## Computed substitution energy and density of states near the Fermi level across point defects in crystals that contain lanthanum

The calculations used PBE in VASP 6.6.1 and cover 12 point defects in crystals that contain lanthanum. For each, the table gives the substitution energy and density of states near the Fermi level.

| crystal | crystal structure | defect | substitution energy (eV) | DOS within 0.4 eV of the Fermi level (states/eV per atom) |
|---|---|---|---|---|
| LaSi2 | I4_1/amd | Hf-doped, cell of 30 atoms | 2.196 | 0.53 |
| La6GaAs | P4/mmm | Si-doped, cell of 32 atoms | 1.047 | 1.19 |
| LaAl2Ru2B | P4/mmm | Co-doped, cell of 24 atoms | 0.587 | 0.44 |
| LaSe | rock salt | P-doped, cell of 32 atoms | 0.427 | 0.61 |
| La3Y | P6_3/mmc | Sr-doped, cell of 24 atoms | 0.412 | 1.77 |
| La3Ga2In3Tl | P3 | Pb-doped, cell of 27 atoms | 0.181 | 0.63 |
| LaAgPbSb | P4/nmm | Zn-doped, cell of 32 atoms | -0.144 | 0.56 |
| La3GaBr3 | Pm-3m | Cl-doped, cell of 28 atoms | -0.365 | 0.39 |
| LaFeSi | P4/nmm | Ni-doped, cell of 24 atoms | -0.477 | 0.80 |
| LaAl3Au | I4mm | Pt-doped, cell of 25 atoms | -0.964 | 0.33 |
| LaRu2 | cubic Laves | Pt-doped, cell of 24 atoms | -1.775 | 1.34 |
| La2CuO4 | Cmce | Li-doped, cell of 28 atoms | -2.690 | 0.12 |

We find no clear link between the density of states near the Fermi level and the substitution energy in this set. The substitution energy is highest for Hf-doped LaSi2 and lowest for Li-doped La2CuO4. All defects are neutral. Their energies refer to atoms exchanged with the pure elements.